Here are 6 films that contain yttrium, each with its band gap and ionisation energy as calculated with PBE in CP2K. Relaxation of the structures was done separately, with LDA.

```json
[
  {"crystal": "YScAl2N4(110)", "crystal structure": "–", "film": "8 Å, Y at the surface", "band gap (eV)": 0.3, "ionisation energy (eV)": 1.798},
  {"crystal": "YAlO3(11-20)", "crystal structure": "P3m1", "film": "6.6 Å", "band gap (eV)": 3.3, "ionisation energy (eV)": 4.636},
  {"crystal": "Na2YSbF8(11-20)", "crystal structure": "–", "film": "8 Å, Sb at the surface", "band gap (eV)": 4.8, "ionisation energy (eV)": 6.459},
  {"crystal": "NaYF4(11-20)", "crystal structure": "–", "film": "8 Å, Y at the surface", "band gap (eV)": 6.2, "ionisation energy (eV)": 7.349},
  {"crystal": "Na2YTlF8(11-20)", "crystal structure": "–", "film": "8 Å, Tl at the surface", "band gap (eV)": 3.6, "ionisation energy (eV)": 7.711},
  {"crystal": "Na2YScF8(11-20)", "crystal structure": "–", "film": "8 Å, Sc at the surface", "band gap (eV)": 6.5, "ionisation energy (eV)": 8.134}
]
```

As a rule, a higher ionisation energy comes with a larger band gap here, with some exceptions. Na2YTlF8(11-20) and Na2YSbF8(11-20) go against this. Na2YTlF8(11-20) has the higher ionisation energy (7.711 eV against 6.459 eV), yet its band gap is smaller (3.6 eV against 4.8 eV). Na2YScF8(11-20) has the largest band gap in the table, at 6.5 eV. YScAl2N4(110) has the smallest band gap, at 0.3 eV.